The table below lists the effective electron mass and band gap of 7 crystals that contain germanium, as calculated with rSCAN in VASP. The geometries were taken from an earlier relaxation with PBEsol. Unlike the other columns, the mean atomic mass is obtained directly from the composition.

| crystal | structure | electron mass (mₑ) | band gap (eV) | mean atomic mass (u) |
|---|---|---|---|---|
| SiGe3O8 | P2/m | 0.301 | 2.795 | 31.2 |
| Zr3GeO8 | Pmm2 | 0.513 | 2.599 | 39.5 |
| HfGeO4 | Cmmm | 0.366 | 2.233 | 52.5 |
| ZrTiGe2O6 | Fm-3m | 0.292 | 1.998 | 38.0 |
| Ge3Sn3N8 | P-6 | 0.182 | 1.196 | 49.0 |
| GeTeO4 | Cmmm | 0.825 | 0.719 | 44.0 |
| GePbTeS | R3m | 0.158 | 0.667 | 109.9 |

Of the crystals listed, SiGe3O8 has the largest band gap, 2.795 eV, and GePbTeS has the smallest band gap, 0.667 eV. In general, the band gap is smaller where the mean atomic mass is higher. This does not hold for HfGeO4 compared with GeTeO4. With a higher mean atomic mass, 52.5 u versus 44.0 u, HfGeO4 nonetheless has a larger band gap, 2.233 eV versus 0.719 eV.